This entry records density and density of states near the Fermi level for 9 crystals of space group P6_3/mmc. None of the values are measured: each comes from a PBEsol calculation in SIESTA 5.4.2.

```
crystal,density (g/cm³),DOS within 0.2 eV of the Fermi level (states/eV per atom)
Mg2Sn,4.1,0.337
Ti2AlC,4.1,0.340
TiP,4.3,0.352
BaZnSi,5.0,0.274
CaIn2,5.7,0.166
CrN,7.0,0.662
Zr2SnC,7.3,0.387
In,7.4,0.414
CoNi3,9.3,1.522
```

Where the density is higher, the density of states near the Fermi level is mostly higher as well, though not in every case. Compare CaIn2 and Ti2AlC. Although CaIn2 has the higher density (5.7 g/cm³, with 4.1 g/cm³ for Ti2AlC), its density of states near the Fermi level is lower, at 0.166 states/eV per atom against 0.340 states/eV per atom.